This table summarizes calculated values of band gap, ionisation energy and electron affinity for 11 films that contain magnesium. Each value comes from HSE06@PBE, as implemented in GPAW 26.7.0. The structures used here had previously been relaxed with PBE.

| crystal | crystal structure | film | band gap (eV) | ionisation energy (eV) | electron affinity (eV) |
|---|---|---|---|---|---|
| Mg2ZnTe2S(11-20) | P3m1 | 8.7 Å | 2.7 | 6.2 | 3.51 |
| CaMgC4(010) | Cm | 5.5 Å | 3.7 | 6.6 | 2.94 |
| Mg2ZnO3(001) | Immm | 4.5 Å | 2.0 | 5.3 | 3.28 |
| MgZnF4(100) | P-42_1m | 9.5 Å | 6.9 | 10.9 | 4.02 |
| MgF2(100) | – | 9 Å, F at the surface | 8.6 | 11.4 | 2.76 |
| MgO(110) | zinc blende | 4.9 Å | 4.0 | 6.6 | 2.53 |
| MgZn5O6(10-10) | P31m | 14.8 Å | 3.0 | 7.7 | 4.66 |
| LiMgP(10-10) | P-62m | 17.0 Å | 1.1 | 4.3 | 3.14 |
| MgZn3O4(010) | Cm | 6.6 Å | 3.5 | 7.4 | 3.94 |
| MgH2(100) | rutile | 11.3 Å | 4.4 | 6.8 | 2.43 |
| Mg2CdHgTe4(010) | Cm | 4.7 Å | 2.8 | 6.0 | 3.28 |

A higher ionisation energy generally goes along with a larger band gap in this set. Not every pair follows this pattern. Although MgZn5O6(10-10) has a higher ionisation energy than MgO(110), 7.7 eV versus 6.6 eV, its band gap of 3.0 eV is smaller than that of MgO(110), which is 4.0 eV. Among these crystals, MgF2(100) has the largest band gap, at 8.6 eV, while LiMgP(10-10) has the smallest, at 1.1 eV.